**Exercise: comparing distance to the site's neighbours and change in volume per atom across point defects in crystals that contain nickel**

Using PET-OMat-S as implemented in UPET, the distance to the site's neighbours and change in volume per atom were calculated for 11 point defects in crystals that contain nickel. The results are shown below.

| crystal | crystal structure | defect | mean distance to neighbours (Å) | change in volume (%) |
|---|---|---|---|---|
| Fe4CoNiPt2 | Amm2 | 25% Ga | 2.55 | -0.8 |
| Ni4SiGe3 | Pm | 8.33% Al | 2.44 | -0.3 |
| Ni3Cu3Sn2 | Pm | 25% Cd | 2.71 | -0.3 |
| MnFe2Ni9 | P4/mmm | 11.1% Co | 2.50 | -0.1 |
| LuNiSb | half-Heusler | Co-doped, cell of 24 atoms | 2.68 | 0.0 |
| Al3Ni2 | P-3m1 | Zn-doped, cell of 30 atoms | 2.68 | 0.0 |
| MnNi2Sn | Heusler | 12.5% Sb | 2.60 | 0.0 |
| LiNiO2 | I4_1/amd | 12.5% Ge | 1.93 | 1.0 |
| Ni4Si3Ge | Pmm2 | 8.33% As | 2.55 | 1.3 |
| FeNi3 | Cu3Au type | Ta-doped, cell of 32 atoms | 2.57 | 2.2 |
| NiSi | Pnma | 25% Ga, −0.5% biaxial strain in the (001) plane | 2.48 | 2.8 |

Knowing the distance to the site's neighbours of a crystal here tells us little about its change in volume per atom. Look at Fe4CoNiPt2 with 25% Ga (distance to the site's neighbours 2.55 Å, change in volume per atom -0.8 %) and Ta-doped FeNi3 (distance to the site's neighbours 2.57 Å, change in volume per atom 2.2 %): close in the one, clearly apart in the other. A mean change in volume per atom of 1.3 % is found for the 3 crystals that contain silicon, and one of 0.2 % for the rest. Of the crystals in the table, NiSi with 25% Ga has the largest change in volume per atom, 2.8 %, and Fe4CoNiPt2 with 25% Ga the smallest, -0.8 %.